**Crystals that contain lead and their minimum optical phonon frequency, mean nearest-neighbour distance and maximum zone-centre phonon frequency without LO shift**

In this section we compare 14 crystals that contain lead. With PET-OMat-S in UPET, we calculate their minimum optical phonon frequency, mean nearest-neighbour distance and maximum zone-centre phonon frequency without LO shift, which the table lists. Unlike the other columns, the mean atomic mass is not a calculated result but follows from the formula.

```
crystal              min. optical phonon at Γ (cm⁻¹)  mean nearest-neighbour distance (Å)  mean atomic mass (u)  max. phonon at Γ, no LO shift (cm⁻¹)
ScTaPb2O6 (Amm2)                                  44                               2.0580                  73.6                                 722.3
BaMn2PbO6 (P-6m2)                                −64                               2.1133                  55.0                                 642.5
VPb2AsO6 (P4/mmm)                               −130                               2.1159                  63.6                                 492.6
Be3Pb3Se4S2 (P4mm)                              −384                               2.3542                  85.7                                 705.5
MnPbPF (P4/nmm)                                   31                               2.3957                  78.0                                 586.9
Ge2Pb5C3 (Imm2)                                   23                               2.4256                 121.7                                 459.6
GePb2C (P6_3mc)                                   22                               2.4585                 124.8                                 403.9
Si5GePb2 (Cmm2)                                   39                               2.4861                  78.4                                 424.9
ZnPbSeS (R3m)                                     37                               2.5078                  95.9                                 294.9
ZrCo6Si2Pb4 (P-6m2)                              −70                               2.6103                 102.3                                 289.2
Al13Co2Pb (Amm2)                                 −48                               2.6391                  42.2                                 359.1
ZnPb2Se3 (Immm)                                 −103                               2.8311                 119.4                                 144.9
HgPb2Se3 (Immm)                                  −37                               2.9704                 142.0                                 132.5
GePbBr4 (C2/m)                                   −93                               3.0278                  99.9                                 113.9
```

At 3.0278 Å, the mean nearest-neighbour distance of GePbBr4 is the largest mean nearest-neighbour distance in the table. The smallest mean nearest-neighbour distance belongs to ScTaPb2O6, with 2.0580 Å. Crystals with a larger mean nearest-neighbour distance tend to have a lower maximum zone-centre phonon frequency without LO shift. Be3Pb3Se4S2 does not follow this trend. Its mean nearest-neighbour distance is larger than that of BaMn2PbO6 (2.3542 Å against 2.1133 Å), but its maximum zone-centre phonon frequency without LO shift is higher (705.5 cm⁻¹ against 642.5 cm⁻¹).

When the table gives a negative phonon frequency, we read it as an imaginary frequency. It indicates that the crystal is not stable in the structure we use here. Whether all of these crystals can be made is a question these calculations do not answer, and some of them exist only on paper.